Below are volume per atom, elastic constant C12 and elastic constant C11 for 15 crystals of two elements. These are calculated values, obtained with LDA in SIESTA.

```
crystal,structure,volume per atom (Å³),C12 (GPa),C11 (GPa)
MgI2,CdI2 type,32.60,15.18,53.0
MgI2,R-3m,32.37,15.80,53.7
CuSe,P4_2/mmc,20.14,34.05,105.8
SnS2,P6_3mc,21.84,38.24,138.6
InAs,wurtzite,27.78,45.31,99.8
Sn3N4,I-43d,14.20,68.18,92.2
ZrS2,fluorite,19.38,74.59,234.2
AlAg,R-3m,15.82,108.68,155.6
YRh,CsCl type,18.91,109.83,179.4
PdTe,NiAs type,20.90,115.79,156.1
IrSn2,fluorite,20.94,116.96,207.6
AlMo3,Pm-3n,14.74,134.07,475.4
Au3Sn,P-6m2,18.30,140.84,187.6
ZnCo,CsCl type,10.92,190.96,268.5
RuO2,rutile,10.11,306.75,331.6
```

Crystals with a higher elastic constant C12 mostly have a smaller volume per atom. An exception: IrSn2 has a higher elastic constant C12 than Sn3N4 (116.96 GPa against 68.18 GPa), yet its volume per atom of 20.94 Å³ is larger than the 14.20 Å³ of Sn3N4. The volume per atom ranges from 10.11 Å³ for RuO2 to 32.60 Å³ for MgI2 (CdI2 type).